Crystals that contain nickel and their Debye temperature, longitudinal speed of sound and elastic constant C12

The table lists the Debye temperature, longitudinal speed of sound and elastic constant C12 of 11 crystals that contain nickel, as calculated with MACE-MPA-0 in MACE 0.3.16.

```
crystal               elastic Debye temperature (K)  longitudinal speed of sound (km/s)  C12 (GPa)
Al3CoNiRu (P4mm)                              554.8                                 6.8      132.0
NbAl5Ni4 (P4/mmm)                             511.1                                 6.8      135.0
Al2Ni (antifluorite)                          475.6                                 6.6       76.1
FeNi7 (Fm-3m)                                 494.9                                 6.2      167.0
Mn2CoNi (P4/mmm)                              471.8                                 5.9      142.9
TiAlNiRh (P4mm)                               387.6                                 5.9      163.3
FeCoNi2 (P4mm)                                454.2                                 5.8       69.7
Ni2Ru5Si2Ge2 (P3m1)                           271.9                                 5.4      230.6
In3Ni9C (P4/mmm)                              393.5                                 5.2      112.5
MnZn4Ni3 (P4/mmm)                             374.6                                 5.0       63.0
NiBi2 (P31m)                                  131.5                                 2.4       33.9
```

In most cases, the Debye temperature is higher where the longitudinal speed of sound is higher. The tendency is not followed by TiAlNiRh and FeCoNi2. Although the longitudinal speed of sound of TiAlNiRh is higher (5.9 km/s against 5.8 km/s), its Debye temperature is lower than that of FeCoNi2 (387.6 K against 454.2 K). Averaged over the 4 crystals that contain aluminium, the longitudinal speed of sound is 6.5 km/s, compared with 5.1 km/s for the rest of the table.